**Point defects in crystals that contain magnesium, maximum gap near the Fermi level and outward shift of the neighbours**

This entry collects 9 point defects in crystals that contain magnesium. For each one I list the maximum gap near the Fermi level and outward shift of the neighbours, calculated in VASP 6.6.1 at the PBE level.

```
crystal     crystal structure                                                                         defect  max. gap near the Fermi level (eV)  mean outward shift of neighbours (Å)
MgF2                 P4_2/mnm           F vacancy, −1.6% biaxial strain in the (001) plane, cell of 23 atoms                                4.75                                  0.00
MgZnGa4O8               F-43m                                                   Ga vacancy, cell of 27 atoms                                2.09                                  0.20
Mg5ZnO6                  C2/m                                     O vacancy (next to 6 Mg), cell of 35 atoms                                1.80                                  0.02
MgZnO2                   P3m1                              Zn-on-Mg antisite (site 2 of 2), cell of 32 atoms                                1.41                                  0.02
Mg8TeSe3S4               P3m1                                      S vacancy (site 3 of 4), cell of 47 atoms                                1.35                                 −0.17
MgZn2O3                    Cm                                      O vacancy (site 2 of 6), cell of 23 atoms                                1.35                                 −0.03
MgCd3SeS3                 R3m                     Se-on-S antisite (next to 1 Cd and 3 Mg), cell of 32 atoms                                0.97                                  0.08
MgZn2SeS2                P3m1  Se-on-Mg antisite, +1.5% biaxial strain in the (0001) plane, cell of 24 atoms                                0.90                                  0.13
Mg3Zn4O7                  R3m                                      O vacancy (site 4 of 7), cell of 41 atoms                                0.76                                 −0.07
```

I find no clear relation between the outward shift of the neighbours and the maximum gap near the Fermi level in this table. I get the smallest maximum gap near the Fermi level for the O vacancy in Mg3Zn4O7 (0.76 eV) and the largest maximum gap near the Fermi level for the F vacancy in MgF2 (4.75 eV).